### Density and volume per atom, calculated for crystals of space group Cmc2_1

We calculated density and volume per atom for 14 crystals of space group Cmc2_1 with SevenNet-l3i5, running SevenNet 0.13.0. The values follow. Mean atomic mass needs no calculation and is derived from the formula.

| crystal | density (g/cm³) | volume per atom (Å³) | mean atomic mass (u) |
|---|---|---|---|
| GePbO2 | 7.558 | 17.129 | 78.0 |
| In4CO4 | 5.160 | 19.139 | 59.5 |
| La2Zr2O7 | 5.646 | 15.302 | 52.0 |
| AlIn2N3 | 5.900 | 14.008 | 49.8 |
| SiSb2O5 | 5.203 | 14.028 | 44.0 |
| Ga4CO4 | 4.623 | 14.164 | 39.4 |
| B3SbP2 | 4.381 | 13.655 | 36.0 |
| Al2InN3 | 4.799 | 12.156 | 35.1 |
| Ca2Nb2O7 | 4.206 | 13.567 | 34.4 |
| SrMgF4 | 3.728 | 13.952 | 31.3 |
| Si3GeC2 | 3.430 | 14.595 | 30.2 |
| Na2NiO2 | 3.769 | 12.044 | 27.3 |
| Li2GeO3 | 3.355 | 11.096 | 22.4 |
| Al4CO4 | 2.676 | 12.682 | 20.4 |

Broadly, mean atomic mass rises with volume per atom. The tendency fails for Si3GeC2 and B3SbP2: volume per atom 14.595 Å³ against 13.655 Å³, mean atomic mass 30.2 u against 36.0 u. The crystal with the larger volume per atom, Si3GeC2, has the lower mean atomic mass. In the series Al4CO4 12.682 Å³, Ga4CO4 14.164 Å³, In4CO4 19.139 Å³, one element moves down its group and the volume per atom rises each time. In4CO4 has the largest volume per atom in the table, 19.139 Å³. The smallest belongs to Li2GeO3, with 11.096 Å³.